We calculate density, maximum zone-centre phonon frequency without LO shift and mean nearest-neighbour distance for 7 crystals of two elements with CHGNet 0.3.0, using the chgnet package, and list them below. Unlike the other values, the mean atomic mass follows directly from the formula.

| crystal | structure | mean atomic mass (u) | density (g/cm³) | max. phonon at Γ, no LO shift (cm⁻¹) | mean nearest-neighbour distance (Å) |
|---|---|---|---|---|---|
| InN | Pa-3 | 64.41 | 7.1 | 460 | 2.148 |
| TaB | rock salt | 95.88 | 13.1 | 366 | 2.299 |
| HgO | zinc blende | 108.29 | 9.8 | 225 | 2.281 |
| AlCo | CsCl type | 42.96 | 6.1 | 207 | 2.472 |
| Cu3Pt | Cu3Au type | 96.43 | 12.3 | 182 | 2.637 |
| MnNi | P4/mmm | 56.82 | 7.6 | 130 | 2.525 |
| TaW | Cmmm | 182.39 | 17.8 | 88 | 2.798 |

The maximum zone-centre phonon frequency without LO shift ranges from 88 cm⁻¹ for TaW to 460 cm⁻¹ for InN. Across the table, mean nearest-neighbour distances and maximum zone-centre phonon frequencies without LO shift mostly move in opposite directions. Compare TaB with HgO: the mean nearest-neighbour distance of TaB is larger at 2.299 Å (against 2.281 Å), but its maximum zone-centre phonon frequency without LO shift of 366 cm⁻¹ is higher than the 225 cm⁻¹ of HgO.